**Films with (110) faces that contain sulfur: surface energy and mean nearest-neighbour distance**

This table gathers 10 films with (110) faces that contain sulfur and gives the surface energy and mean nearest-neighbour distance of each, as PET-OMAD-S predicts them in UPET 0.3.1.

```
crystal	crystal structure	film	surface energy (J/m²)	mean nearest-neighbour distance (Å)
MgS(110)	rock salt	11.0 Å	0.98	2.50
PdPtS2(110)	Pmm2	6.0 Å	0.73	2.26
CdS(110)	rock salt	17.2 Å	0.72	2.63
ReMoTe2S2(110)	Imm2	15.0 Å	0.59	2.47
Li2S(110)	antifluorite	4.0 Å	0.54	2.36
ZnS(110)	zinc blende	7.7 Å	0.50	2.27
AgGaS2(110)	I-42d	16.0 Å	0.40	2.31
Cu2SiS3(110)	Cmc2_1	5.4 Å	0.38	2.14
TiSnS4(110)	Imma	12.5 Å	0.37	2.39
CsKS(110)	half-Heusler	5.5 Å	0.17	3.11
```

This set of crystals reveals no clear connection between the surface energy and the mean nearest-neighbour distance.